## Computed surface energy and mean nearest-neighbour distance of selected films that contain vanadium

The surface energy and mean nearest-neighbour distance shown for the following 12 films that contain vanadium were obtained by calculation, with PET-MAD-S 1.6 as the method and UPET 0.3.1 as the code.

```
crystal        crystal structure    film  surface energy (J/m²)  mean nearest-neighbour distance (Å)
HfVGe(001)                I4/mmm   7.2 Å                    1.9                               2.6361
Ta2VW3(010)                 Cmmm   4.5 Å                    3.1                               2.6291
TiVGe2(100)                 Imm2   8.0 Å                    1.8                               2.5379
TiVS2(010)                Pmc2_1  17.4 Å                    1.7                               2.3491
Ta5VC6(100)                 C2/m  13.2 Å                    1.3                               2.1270
ZrV2N3(10-10)              P-3m1  10.5 Å                    2.1                               1.9865
V3B4(100)                   Immm   7.4 Å                    4.1                               1.9315
VTlO3(010)                  Pbcm  16.4 Å                    0.3                               1.8896
V2Cd2O7(110)                C2/m   5.5 Å                    0.6                               1.7917
TaVO5(100)                Pmn2_1   5.6 Å                    0.6                               1.7574
CaV2O6(010)                 C2/m   3.7 Å                    0.4                               1.7481
V2O5(010)                   Pmmn  17.5 Å                    0.7                               1.6864
```

On the whole, the surface energy and the mean nearest-neighbour distance rise together: a higher surface energy mostly goes with a larger mean nearest-neighbour distance. The trend does not hold for V3B4(100) and TiVGe2(100). Although V3B4(100) has a higher surface energy (4.1 J/m² versus 1.8 J/m²), its mean nearest-neighbour distance is smaller, at 1.9315 Å compared with 2.5379 Å.